For this sheet I ran r2SCAN+rVV10 calculations in the unnamed code on 18 crystals that contain gallium. The table gives the resulting formation energy and mean nearest-neighbour distance.

| crystal | structure | formation energy (eV/atom) | mean nearest-neighbour distance (Å) |
|---|---|---|---|
| MgAlGaO4 | Imma | -2.8603 | 1.93 |
| GaBO3 | R-3c | -2.4044 | 1.50 |
| AlGaBN3 | P3m1 | -0.9223 | 1.73 |
| GaS | P6_3mc | -0.8321 | 2.33 |
| Ga2Fe2S5 | P-3m1 | -0.6975 | 2.32 |
| GaSe | P6_3mc | -0.6766 | 2.44 |
| AgGaS2 | P3m1 | -0.5577 | 2.43 |
| Ga3AsP2 | Cc | -0.4868 | 2.37 |
| Ga3As2P | Imm2 | -0.4599 | 2.39 |
| AlGa6N7 | C2/m | -0.4334 | 2.07 |
| ScGa3GeTe7 | P3m1 | -0.4258 | 2.79 |
| Al4Ga2Sb3N3 | P3m1 | -0.4019 | 2.21 |
| Ga6As5N | P31m | -0.3875 | 2.23 |
| GaIn2AsP2 | Cc | -0.3869 | 2.44 |
| AlGa4Co5 | P4/mmm | -0.2686 | 2.45 |
| Ga4Ni3 | C2/m | -0.2646 | 2.40 |
| Ga5Sb3P2 | R3m | -0.2439 | 2.47 |
| GaAu5P | P4/mmm | 0.1114 | 2.68 |

Crystals with a higher formation energy mostly have a larger mean nearest-neighbour distance as well. Not every pair follows this. For Ga6As5N the formation energy is -0.3875 eV/atom and for GaSe it is -0.6766 eV/atom, so Ga6As5N has the higher formation energy, yet the mean nearest-neighbour distance of Ga6As5N, 2.23 Å, is smaller than that of GaSe, 2.44 Å.

A calculation of this type does not tell me whether a crystal can be made, and some of those listed exist only on paper.